This memo covers 14 point defects in crystals that contain gallium. For each one the table gives the maximum shift of a host atom and defect formation energy, calculated with PET-OMat-S in UPET.

| crystal | crystal structure | defect | max. shift of a host atom (Å) | defect formation energy (eV) |
|---|---|---|---|---|
| YGa5Co | P4/mmm | Co-on-Ga antisite (12-fold site), cell of 28 atoms | 0.169 | 0.50 |
| Al4GaP5 | Cm | P vacancy (site 2 of 5), cell of 29 atoms | 0.143 | 3.67 |
| AlGaPN | R3m | P-on-Al antisite, cell of 28 atoms | 0.225 | 1.33 |
| GaP | R-3m | P vacancy, +0.75% biaxial strain in the (0001) plane, cell of 27 atoms | 0.434 | 2.33 |
| GaAuGeSe4 | I-4 | Se vacancy, cell of 34 atoms | 1.163 | 1.28 |
| AlGaIn2Sb4 | P-4m2 | Al-on-Ga antisite, cell of 32 atoms | 0.002 | -0.02 |
| AlGa2As2N | Pm | Al interstitial, cell of 25 atoms | 1.110 | 1.39 |
| Ga2AsP | R3m | Li interstitial, cell of 29 atoms | 0.062 | -0.25 |
| GaAlP2 | Pmn2_1 | Ga vacancy, cell of 31 atoms | 0.091 | 4.63 |
| Ga3Pt2 | P-3m1 | Ga vacancy (11-fold site), cell of 29 atoms | 0.238 | 0.20 |
| Al2GaN3 | P-3m1 | Al-on-N antisite (next to 6 Al), cell of 24 atoms | 0.177 | 13.38 |
| LiGaS2 | Pmn2_1 | S vacancy (next to 1 Ga and 3 Li), cell of 31 atoms | 0.603 | 1.53 |
| Ti3Ga | P6_3/mmc | Ti vacancy, cell of 23 atoms | 0.159 | 1.73 |
| Al4Ga2As5P | P3m1 | Ga-on-As antisite (site 4 of 5), cell of 36 atoms | 0.105 | 2.88 |

No crystal in the table exceeds the Se vacancy in GaAuGeSe4 in maximum shift of a host atom (1.163 Å), and none falls below the Al-on-Ga antisite in AlGaIn2Sb4 (0.002 Å). I see no clear relation between maximum shift of a host atom and defect formation energy in this table.

All defects here are neutral. Their energies refer to atoms exchanged with the pure elements.